We calculate the band gaps of 8 crystals that contain arsenic with PBEsol in VASP 6.6.1, and the following table reports the results. We take the crystal structures from relaxations carried out beforehand with PBE. Unlike the other columns, the mean atomic mass requires no calculation, since the formula determines it.

\begin{tabular}{lrr}
\hline
crystal & mean atomic mass (u) & band gap (eV) \\
\hline
Ba3Cd2As4 (C2/m) & 104.06 & 0.0 \\
NaCaAsO4 (Pnma) & 28.86 & 3.6 \\
FeAgAs (P4/nmm) & 79.55 & 0.0 \\
GeAs2S4 (Pnma) & 50.10 & 0.7 \\
AlAsO4 (I-4) & 27.65 & 4.1 \\
Al5SbAs3P (Imm2) & 51.24 & 1.0 \\
CoNiAs2 (P-3m1) & 66.87 & 0.0 \\
Ga3SbAs2 (P3m1) & 80.13 & 0.0 \\
\hline
\end{tabular}

The table shows a general tendency for the mean atomic mass to drop as the band gap grows. One exception concerns Al5SbAs3P and GeAs2S4: Al5SbAs3P has the larger band gap, 1.0 eV compared with 0.7 eV, but its mean atomic mass, 51.24 u, is higher than the 50.10 u of GeAs2S4.